For 8 films that contain silicon, the table gives the minimum direct gap, surface energy and ionisation energy. These values come from calculations with r2SCAN+D3(BJ), carried out in the unnamed code.

```
crystal,crystal structure,film,minimum direct gap (eV),surface energy (J/m²),ionisation energy (eV)
SiO2(110),rutile,8.9 Å,4.472,1.813,8.071
SiGeO4(010),Cmmm,12.2 Å,3.213,1.490,8.125
Ga2SiGeO7(010),Cm,12.2 Å,3.086,1.698,7.596
Zn2SiO4(010),Pbam,14.0 Å,2.610,1.426,5.767
Si3N4(0001),P6_3/m,7.3 Å,2.414,3.265,5.949
ZnSiN2(11-20),P3m1,7.7 Å,1.433,1.492,5.271
SiC(100),C2/m,19.9 Å,1.003,1.660,4.180
SiGeSnN4(010),P2_1/m,7.8 Å,0.480,2.192,5.865
```

The minimum direct gap and the ionisation energy tend to move together. A larger minimum direct gap usually comes with a higher ionisation energy, but not in every case. One exception is ZnSiN2(11-20) compared with SiGeSnN4(010). Although the minimum direct gap of ZnSiN2(11-20) is larger, at 1.433 eV against 0.480 eV, its ionisation energy of 5.271 eV is lower than the 5.865 eV of SiGeSnN4(010). The minimum direct gap spans from 0.480 eV for SiGeSnN4(010) up to 4.472 eV for SiO2(110). Among the crystals, 4 contain oxygen. Their mean minimum direct gap is 3.345 eV, whereas that of the others is 1.333 eV.